The table below collects the density, formation energy and mean nearest-neighbour distance of 10 crystals that contain selenium, all of them calculated with PBE in VASP.

```
crystal     structure  density (g/cm³)  formation energy (eV/atom)  mean nearest-neighbour distance (Å)
GeSe        rock salt            5.548                     -0.2137                               2.8308
RbAuSe           Cmcm            5.625                     -0.7643                               2.8038
Ba2ZrTiSe6       Pmm2            5.249                     -1.4954                               2.7323
Pd2Te2SeS          Pm            7.321                     -0.2714                               2.5705
Ta2Se5           P2/m            6.239                     -0.3814                               2.5166
VGaSb4Se10         Cm            4.901                     -0.2522                               2.4984
MgMn5Se3S3       P3m1            3.595                     -0.5854                               2.4811
Zn4CdSe4S        Imm2            4.989                     -0.6966                               2.4540
GeSnSe4           I-4            4.383                     -0.2843                               2.4264
Zn2SeS          F-43m            4.593                     -0.7429                               2.3962
```

Of the crystals listed, GeSe has the highest formation energy, -0.2137 eV/atom, and Ba2ZrTiSe6 the lowest, at -1.4954 eV/atom. In this table the formation energy does not follow the mean nearest-neighbour distance in any evident manner. As is usual for PBE, the volumes here are likely to be slightly larger than measured, and the densities correspondingly slightly too low.